The maximum zone-centre phonon frequency without LO shift, minimum direct gap and mean nearest-neighbour distance of crystals of space group P4/nmm

The table lists the maximum zone-centre phonon frequency without LO shift, minimum direct gap and mean nearest-neighbour distance of 10 crystals of space group P4/nmm. The values were calculated with PBEsol in Quantum ESPRESSO.

| crystal | max. phonon at Γ, no LO shift (cm⁻¹) | minimum direct gap (eV) | mean nearest-neighbour distance (Å) |
|---|---|---|---|
| KCuTe | 153 | 0.7 | 2.916 |
| NaLiTe | 362 | 2.3 | 2.899 |
| BaSrF4 | 352 | 6.8 | 2.562 |
| BaCuSeF | 275 | 1.3 | 2.557 |
| ZrSO | 568 | 0.6 | 2.356 |
| SrMgF4 | 455 | 5.9 | 2.299 |
| MgPbO2 | 639 | 1.8 | 2.154 |
| SrTiN2 | 811 | 0.7 | 2.066 |
| NaLaMoO5 | 883 | 3.1 | 2.043 |
| GaAlN2 | 714 | 2.2 | 2.033 |

- Crystals with a larger mean nearest-neighbour distance mostly have a lower maximum zone-centre phonon frequency without LO shift.
- NaLiTe goes against this tendency when set beside BaCuSeF. Its mean nearest-neighbour distance is larger (2.899 Å against 2.557 Å). Its maximum zone-centre phonon frequency without LO shift is higher (362 cm⁻¹ against 275 cm⁻¹).
- Among these crystals, the mean nearest-neighbour distance is largest for KCuTe and smallest for GaAlN2. The values are 2.916 Å and 2.033 Å.